**The lattice parameter a, elastic constant C11 and Young's modulus of crystals with the wurtzite structure from calculation**

For 9 crystals with the wurtzite structure, the lattice parameter a, elastic constant C11 and Young's modulus were computed with VASP 6.6.1 using HSE06. The values are collected in the table below.

```
crystal  a (Å)  C11 (GPa)  Young's modulus (GPa)
AlN       3.10        411                 328.77
GaN       3.18        367                 292.65
ZnO       3.26        213                 126.42
ZnS       3.84        119                  88.30
GaP       3.85        173                 141.07
MgS       4.03         91                  56.37
InP       4.16        118                  90.76
CdS       4.17         86                  50.72
CdSe      4.35         74                  43.70
```

At the upper end of the lattice parameter a values stands CdSe with 4.35 Å. The lower end is held by AlN, with 3.10 Å. A higher elastic constant C11 generally goes along with a smaller lattice parameter a in this table. A comparison of GaP with ZnS runs the other way. With 173 GPa against 119 GPa, the elastic constant C11 of GaP is higher, while its lattice parameter a, 3.85 Å against 3.84 Å, is larger.